**Calculated volume per atom and density of crystals of space group I-4**

We calculated the volume per atom and density of 11 crystals of space group I-4 with PET-OMAD-S in UPET 0.3.1, and the table summarizes the results. Unlike the other columns, the mean atomic mass follows from the chemical formula and needs no calculation.

<table>
<tr><th>crystal</th><th>volume per atom (Å³)</th><th>mean atomic mass (u)</th><th>density (g/cm³)</th></tr>
<tr><td>HfSnTe4</td><td>35.754</td><td>134.60</td><td>6.25</td></tr>
<tr><td>BaMgWMoO8</td><td>13.680</td><td>47.45</td><td>5.76</td></tr>
<tr><td>AlGaInBiSb4</td><td>33.468</td><td>113.44</td><td>5.63</td></tr>
<tr><td>ZnGa2Se4</td><td>23.507</td><td>74.39</td><td>5.25</td></tr>
<tr><td>GaCuSiSe4</td><td>22.581</td><td>68.18</td><td>5.01</td></tr>
<tr><td>In2CuAgS4</td><td>22.269</td><td>66.16</td><td>4.93</td></tr>
<tr><td>ZnAg2SnS4</td><td>22.284</td><td>66.01</td><td>4.92</td></tr>
<tr><td>BeCdSn2P4</td><td>22.108</td><td>60.34</td><td>4.53</td></tr>
<tr><td>SnCO4</td><td>12.420</td><td>32.45</td><td>4.34</td></tr>
<tr><td>AlGaCu2S4</td><td>18.153</td><td>44.00</td><td>4.03</td></tr>
<tr><td>ZnCdC4S4N4</td><td>20.322</td><td>29.29</td><td>2.39</td></tr>
</table>

Crystals with a higher mean atomic mass mostly have a larger volume per atom as well, though this is a tendency and not a strict rule. The trend does not hold for BaMgWMoO8 and ZnCdC4S4N4. The mean atomic mass is 47.45 u for BaMgWMoO8 and 29.29 u for ZnCdC4S4N4, while the volume per atom is 13.680 Å³ and 20.322 Å³ respectively, so the volume per atom of BaMgWMoO8 is smaller. Of all the crystals listed, HfSnTe4 has the largest volume per atom, at 35.754 Å³. The smallest value belongs to SnCO4, at 12.420 Å³.